Values: maximum instantaneous d-shell moment and maximum lasting d-shell moment of 10 crystals of space group P4/nmm, obtained from PBEsol+DMFT calculations run in w2dynamics. Each structure was first relaxed with r2SCAN. DMFT describes the paramagnet at 600 K. The mean atomic mass is not a calculated result but follows from the formula.

```
crystal,max. instantaneous moment of a d shell (μB),max. lasting moment of a d shell (μB),mean atomic mass (u)
ZrCoBC,1.41,0.13,43
TiWSi4,1.64,0.14,57
TaRuN,1.50,0.19,99
PtRh,1.31,0.19,149
TiVAs,1.95,0.26,58
ZrTiSi,1.66,0.28,56
CrWPO,3.52,3.37,71
CrWSbO,3.73,3.62,93
MnPbPF,4.09,3.95,78
Sr2FeCuSO3,4.68,4.65,47
```

Crystals with a larger maximum instantaneous d-shell moment mostly have a larger maximum lasting d-shell moment as well. Compare TiWSi4 and PtRh: the maximum instantaneous d-shell moment is 1.64 μB against 1.31 μB, so larger for TiWSi4, but the maximum lasting d-shell moment of TiWSi4, 0.14 μB, is smaller than the 0.19 μB of PtRh.